This page collects the volume per atom and density of 17 crystals of three elements, as calculated with SevenNet-0 in SevenNet. No calculation is needed for the mean atomic mass, which is fixed by the chemical formula.

| crystal | structure | volume per atom (Å³) | mean atomic mass (u) | density (g/cm³) |
|---|---|---|---|---|
| NaAu4Sb2 | R-3m | 22.8 | 151 | 10.958 |
| WBi2O6 | Aea2 | 14.5 | 78 | 8.870 |
| Eu3InO | Pm-3m | 25.8 | 117 | 7.548 |
| GaAgO2 | P6_3/mmc | 12.6 | 52 | 6.933 |
| SrRuO3 | Imma | 12.6 | 47 | 6.254 |
| Zn2GeO4 | Cmmm | 10.9 | 38 | 5.807 |
| Ga2SbP | Pmm2 | 24.8 | 73 | 4.895 |
| AlCuO2 | R3m | 11.3 | 31 | 4.497 |
| MgZnTe2 | P-4m2 | 31.9 | 86 | 4.487 |
| LiGaTe2 | I-42d | 30.8 | 83 | 4.474 |
| Mg5CdO6 | C2/m | 10.3 | 27 | 4.412 |
| Al5InSb6 | Cm | 31.2 | 82 | 4.343 |
| Mg3ZnO4 | Pm-3m | 9.8 | 25 | 4.290 |
| Al3SbAs2 | I-4m2 | 25.5 | 59 | 3.830 |
| Mg3N2O8 | P2_1/c | 11.1 | 18 | 2.634 |
| KHF2 | R-3m | 17.9 | 20 | 1.815 |
| Li4HN | I4_1/a | 9.8 | 7 | 1.207 |

Crystals with a higher mean atomic mass mostly show a higher density as well, with some exceptions. This does not hold for Al5InSb6 and Zn2GeO4. The mean atomic mass of Al5InSb6 is higher (82 u against 38 u), but its density of 4.343 g/cm³ is lower than the 5.807 g/cm³ of Zn2GeO4. Although the atoms of Al5InSb6 are heavier, it is the less dense of the two because they take up more room (31.2 Å³ per atom against 10.9 Å³ for Zn2GeO4). Of all the entries, NaAu4Sb2 comes out with the highest density (10.958 g/cm³) and Li4HN with the lowest density (1.207 g/cm³).